# The Debye temperature, shear modulus and Poisson's ratio of crystals of space group P-6m2 that contain phosphorus compared

The Debye temperature, shear modulus and Poisson's ratio of 13 crystals of space group P-6m2 that contain phosphorus were calculated with MACE-MPA-0 in MACE, and the results are collected in the following table. Unlike the other columns, the mean atomic mass needs no calculation of this kind, since it follows from the formula.

```
crystal,elastic Debye temperature (K),mean atomic mass (u),shear modulus (GPa),Poisson's ratio
CrMoP2,606.2,52,123,0.241
Nb2AsP,505.4,73,112,0.248
TaNbP2,463.1,84,110,0.254
Ta2AsP,399.6,117,112,0.257
W2P3,383.2,92,81,0.340
Ta2P3,357.2,91,69,0.293
Y4P2O3,354.6,52,36,0.344
AlInP2,307.2,51,25,0.339
Sr2Au2AsP,232.5,113,32,0.262
Y4P2Se3,209.0,73,16,0.371
Ca3BiAs2P,182.7,73,11,0.363
Mg3BiAs2P,179.6,66,10,0.390
MgAg6P4,120.0,72,6,0.464
```

If we order the crystals by Debye temperature, the shear modulus mostly increases along the list, so a higher Debye temperature tends to come with a higher shear modulus. TaNbP2 and Ta2AsP go against this tendency. TaNbP2 has the higher Debye temperature (463.1 K against 399.6 K), yet its shear modulus is lower: 110 GPa against 112 GPa.